For 10 films with (11-20) faces I computed the surface energy and mean nearest-neighbour distance with MACE-MPA-0 in MACE, and the results are collected in the table below.

```
crystal           crystal structure    film  surface energy (J/m²)  mean nearest-neighbour distance (Å)
SnPb(11-20)                    R-3m  10.2 Å                    0.3                               3.2615
Sb(11-20)                      R-3m   8.8 Å                    0.3                               2.8893
In2S3(11-20)                   R-3c  13.1 Å                    0.4                               2.5484
GaInSb2(11-20)                  R3m  11.4 Å                    0.4                               2.7133
ScCuS2(11-20)                  P3m1   9.3 Å                    0.6                               2.3324
SrCaO2(11-20)                 P-6m2   3.4 Å                    0.7                               2.2620
HfAl2CdO6(11-20)              P-3m1   5.1 Å                    0.8                               1.8702
LiBiO3(11-20)                  R-3c   5.5 Å                    0.8                               2.0390
ScInO3(11-20)                   R3c  10.9 Å                    1.3                               2.0715
Co3Ge2(11-20)                 P-6m2   5.9 Å                    1.4                               2.3833
```

As a rough rule in this table, the surface energy is lower for crystals whose mean nearest-neighbour distance is larger, although not every pair follows it. The trend breaks for Co3Ge2(11-20) relative to HfAl2CdO6(11-20), where a larger mean nearest-neighbour distance (2.3833 Å rather than 1.8702 Å) comes with a surface energy that is higher, namely 1.4 J/m² rather than 0.8 J/m². For LiBiO3(11-20) and ScInO3(11-20) the mean nearest-neighbour distance is practically the same (2.0390 Å and 2.0715 Å), whereas the surface energy comes out at 0.8 J/m² and 1.3 J/m² respectively.